Calculated with HSE06@PBE in GPAW: band gaps of 8 crystals of space group Cmc2_1. All crystals were relaxed with rev-vdW-DF2 first. Mean atomic masses come from the formulas, not from the calculations.

```
crystal,band gap (eV),mean atomic mass (u)
HF,10.3,10.00
HCl,7.2,18.23
ClF3,4.6,23.11
HBr,5.9,40.46
AsN,2.1,44.46
HI,4.1,63.95
GeSnSe2,0.4,87.32
HfGeTe4,0.6,126.92
```

Mean atomic mass and band gap tend to move in opposite directions. A higher mean atomic mass usually comes with a smaller band gap. The tendency does not always hold. For HBr, the mean atomic mass is higher than for ClF3 (40.46 u against 23.11 u), and still its band gap is larger (5.9 eV against 4.6 eV).